# Crystals of space group P3m1 that contain nitrogen: lattice parameter a and density

We calculated the lattice parameter a and density of 9 crystals of space group P3m1 that contain nitrogen with r2SCAN+D3(BJ), using GPAW 26.7.0. The results are listed below. The mean atomic mass is not a calculated result. It follows directly from the formula.

```
crystal,a (Å),mean atomic mass (u),density (g/cm³)
Ga3InN4,3.2772,47.5,6.320
InB5PN5,2.6027,22.5,3.596
AlGa2P2N,3.6470,40.4,3.921
Al2In2SbN3,3.2116,55.9,5.678
MgSiN2,3.0762,20.1,3.110
AlB5PN5,2.6491,15.2,2.484
AlGa2N3,3.1636,34.7,5.150
InB5P3N3,2.8144,25.3,4.174
AlB5P3N3,2.7846,18.0,3.128
```

- Compared pair by pair, the crystal whose mean atomic mass is higher usually has the larger lattice parameter a too.
- The tendency does not hold for InB5PN5 and AlB5P3N3. Although InB5PN5 has a higher mean atomic mass (22.5 u against 18.0 u), its lattice parameter a of 2.6027 Å is smaller than the 2.7846 Å of AlB5P3N3.
- Also compare Al2In2SbN3 with AlGa2P2N. Although the mean atomic mass of Al2In2SbN3 is higher (55.9 u versus 40.4 u), its lattice parameter a is smaller (3.2116 Å versus 3.6470 Å).
- The mean lattice parameter a is 2.7127 Å among the 4 crystals that contain boron and 3.2751 Å among the rest.